Table of formation energy and volume per atom for crystals that contain antimony

The table below lists the formation energy and volume per atom of 8 crystals that contain antimony, calculated with PBE+D3(BJ) in VASP 6.6.1. The mean atomic mass is listed for reference and follows from the formula, not from any calculation.

| crystal | structure | mean atomic mass (u) | formation energy (eV/atom) | volume per atom (Å³) |
|---|---|---|---|---|
| VSbSe4 | P3m1 | 81.4 | −0.332 | 22.7 |
| InBi2SbTe6 | R3m | 142.0 | −0.205 | 32.2 |
| InSb3Te2Se4 | R3m | 105.1 | −0.290 | 27.5 |
| Bi2Sb2Te5Se | R3m | 137.8 | −0.210 | 31.6 |
| Sb3AsTe5Se | Cm | 115.7 | −0.051 | 29.2 |
| SnSbF | P-6m2 | 86.5 | −0.806 | 20.4 |
| BiSb2AsTe5Se | Cm | 124.4 | −0.112 | 30.2 |
| Ga2Sb2Te3S3 | Cm | 86.2 | −0.311 | 27.4 |

In most cases, the crystal with the higher formation energy also has the larger volume per atom. Compare Sb3AsTe5Se and InBi2SbTe6: Sb3AsTe5Se has a higher formation energy, −0.051 eV/atom against −0.205 eV/atom, and still its volume per atom of 29.2 Å³ is smaller than the 32.2 Å³ of InBi2SbTe6.